The maximum atomic spin moment, maximum atomic orbital moment and density of states near the Fermi level of crystals that contain nickel

The table lists the maximum atomic spin moment, maximum atomic orbital moment and density of states near the Fermi level of 15 crystals that contain nickel. All values were calculated with PBEsol+SOC in VASP 6.6.1. A separate method, PBEsol, was used earlier to relax the structures.

| crystal | max. spin moment of an atom (μB) | max. orbital moment of an atom (μB) | DOS within 0.2 eV of the Fermi level (states/eV per atom) |
|---|---|---|---|
| Ni3Pt (Cu3Au type) | 0.63 | 0.095 | 1.7 |
| Nd2NiO4 (I4/mmm) | 2.63 | 2.085 | 1.6 |
| NiAu (R-3m) | 0.41 | 0.051 | 1.3 |
| Co2NiIr (P4/mmm) | 1.49 | 0.091 | 1.3 |
| AlCoNiIr (Pmmm) | 1.03 | 0.072 | 1.2 |
| Co4Ni (C2/m) | 1.60 | 0.069 | 1.1 |
| CoNi (WC type) | 1.66 | 0.066 | 1.0 |
| FeCo2Ni (P4/mmm) | 2.60 | 0.073 | 0.9 |
| FeNiSb (P-62m) | 2.14 | 0.089 | 0.9 |
| MnNi (CsCl type) | 3.41 | 0.047 | 0.8 |
| FeCoNiPt (Pmmm) | 2.83 | 0.080 | 0.7 |
| MnNiGe (P6_3/mmc) | 2.58 | 0.012 | 0.7 |
| CaCoNiGe2 (I-4m2) | 0.54 | 0.043 | 0.7 |
| SrVNiAs2 (I-4m2) | 1.09 | 0.009 | 0.5 |
| MnGaNi2 (I4/mmm) | 3.20 | 0.030 | 0.5 |

On the whole, the density of states near the Fermi level is higher in crystals whose maximum atomic orbital moment is larger. The trend is not without exceptions. One exception is FeNiSb compared with NiAu: FeNiSb has the larger maximum atomic orbital moment of the two (0.089 μB against 0.051 μB), yet its density of states near the Fermi level is lower (0.9 states/eV per atom against 1.3 states/eV per atom). The maximum atomic orbital moment ranges from 0.009 μB for SrVNiAs2 to 2.085 μB for Nd2NiO4.